# Calculated outward shift of the neighbours and defect formation energy for point defects in crystals that contain tellurium

The table lists outward shift of the neighbours and defect formation energy for 12 point defects in crystals that contain tellurium. All values were calculated with PBE+D3(BJ) in VASP.

```
crystal	crystal structure	defect	mean outward shift of neighbours (Å)	defect formation energy (eV)
TeSe5	C2	Te-on-Se antisite (site 2 of 6), cell of 36 atoms	0.11	0.1
ZrSnTe4	P2/m	Sn-on-Te antisite (next to 2 Sn and 1 Zr), cell of 24 atoms	0.10	0.3
Bi5SbTe8Se	Cm	Te-on-Bi antisite (site 4 of 5), cell of 30 atoms	-0.01	1.0
BiSb3Te4Se2	R3m	Se-on-Sb antisite (site 3 of 3), cell of 30 atoms	-0.03	1.2
Al4TeSe2S	P3m1	Te vacancy, cell of 31 atoms	-0.35	1.8
Bi3SbTe5S	Pm	Bi vacancy (site 2 of 3), cell of 29 atoms	-0.06	1.9
PtTeSe	P3m1	Te vacancy, cell of 26 atoms	0.02	2.5
Mo2TeSe3	P3m1	Se vacancy (site 3 of 3), −1.5% biaxial strain in the (0001) plane, cell of 23 atoms	-0.06	3.1
ZrHf3Te3Se5	Pm	Te vacancy (site 2 of 3), cell of 23 atoms	0.03	3.1
Mo2Te2SeS	P3m1	S vacancy, cell of 23 atoms	0.00	3.8
W2Mo2TeSe7	P3m1	Mo vacancy (next to 6 Se), cell of 35 atoms	-0.02	5.4
W2TeS3	Imm2	W vacancy (site 3 of 3), cell of 23 atoms	0.02	6.0
```

The defect formation energy of the W vacancy in W2TeS3 is the highest here, at 6.0 eV. That of the Te-on-Se antisite in TeSe5 is the lowest, at 0.1 eV. No clear link between defect formation energy and outward shift of the neighbours appears here. The mean defect formation energy is 4.1 eV for the 3 crystals that contain molybdenum, and 2.0 eV for the rest. These defect energies assume no charge and exchange of atoms with the pure elements.